Defect formation energy, outward shift of the neighbours and maximum shift of a host atom for a set of germanium vacancies

Each of the 8 germanium vacancies below was calculated with PBE in GPAW, and the table gives the resulting defect formation energy, outward shift of the neighbours and maximum shift of a host atom.

```
crystal  crystal structure                                       defect  defect formation energy (eV)  mean outward shift of neighbours (Å)  max. shift of a host atom (Å)
Si2Ge                   Pm   Ge vacancy (site 2 of 4), cell of 23 atoms                          3.26                                   0.0                          0.269
Si7Ge5                  Cm   Ge vacancy (site 2 of 5), cell of 23 atoms                          2.74                                  -0.1                          0.412
Si7Ge                I-42m                 Ge vacancy, cell of 31 atoms                          3.39                                  -0.1                          0.102
Ge                P6_3/mmc   Ge vacancy (site 2 of 2), cell of 31 atoms                          2.17                                  -0.1                          0.403
SiGe3                 P3m1   Ge vacancy (site 2 of 6), cell of 31 atoms                          2.13                                  -0.2                          0.389
Si3Ge5                P3m1   Ge vacancy (site 2 of 5), cell of 31 atoms                          2.98                                  -0.2                          0.530
Ge3C                 P-4m2  Ge vacancy (next to 4 Ge), cell of 31 atoms                         -0.78                                  -0.3                          0.441
Si9Ge5                  C2   Ge vacancy (site 1 of 3), cell of 27 atoms                          3.54                                  -0.4                          0.612
```

The maximum shift of a host atom ranges from 0.102 Å for the Ge vacancy in Si7Ge up to 0.612 Å for the Ge vacancy in Si9Ge5. In most cases a crystal whose maximum shift of a host atom is larger than another's has an outward shift of the neighbours that is smaller. Compare the Ge vacancy in Si7Ge5 and the Ge vacancy in SiGe3: the maximum shift of a host atom is 0.412 Å for the Ge vacancy in Si7Ge5 and 0.389 Å for the Ge vacancy in SiGe3, while the outward shift of the neighbours is -0.1 Å and -0.2 Å. So here the larger maximum shift of a host atom goes with the larger outward shift of the neighbours.

Defect energies are given for neutral defects, with atoms exchanged with the pure elements.